The following table gives the density of states near the Fermi level, work function and surface energy of 15 films that contain titanium, as calculated with PBEsol in Quantum ESPRESSO 7.5.

| crystal | crystal structure | film | DOS within 0.2 eV of the Fermi level (states/eV per atom) | work function (eV) | surface energy (J/m²) |
|---|---|---|---|---|---|
| Zr2Ti2C3N(11-20) | R-3m | 4.7 Å | 0.43 | 3.7 | 3.41 |
| HfTi5N6(100) | C2/m | 4.5 Å | 0.52 | 3.4 | 3.12 |
| HfTiC(11-20) | R3m | 7.9 Å | 0.88 | 3.2 | 3.01 |
| Ti2N(11-20) | R-3m | 6.0 Å | 1.04 | 3.3 | 2.97 |
| ZrTiN2(11-20) | R-3m | 7.8 Å | 0.45 | 2.8 | 2.89 |
| Ti2NiPtSi2(010) | P2_1/m | 3.7 Å | 0.78 | 4.6 | 2.43 |
| TiMoSi2(010) | P2_1/m | 8.0 Å | 0.81 | 4.6 | 2.34 |
| Ti2Ga(10-10) | P6_3/mmc | 3.9 Å | 2.07 | 4.0 | 2.32 |
| TiMo3CN(010) | Imm2 | 6.4 Å | 0.65 | 4.2 | 2.26 |
| HfTiSi(001) | Cmcm | 8.6 Å | 1.29 | 3.9 | 1.64 |
| TiVC2(110) | P4/mmm | 16.8 Å | 0.37 | 4.2 | 1.55 |
| TiAlO3(11-20) | R3c | 7.4 Å | 0.37 | 3.8 | 1.54 |
| TiGeSb(100) | P4/nmm | 7.4 Å | 0.75 | 4.3 | 1.44 |
| TiTa2N3(001) | I4/mmm | 6.5 Å | 0.62 | 3.2 | 1.44 |
| TiPtSi2(100) | Pmn2_1 | 6.0 Å | 0.62 | 4.6 | 1.35 |

The work function did not follow the density of states near the Fermi level in any recognizable way among these crystals.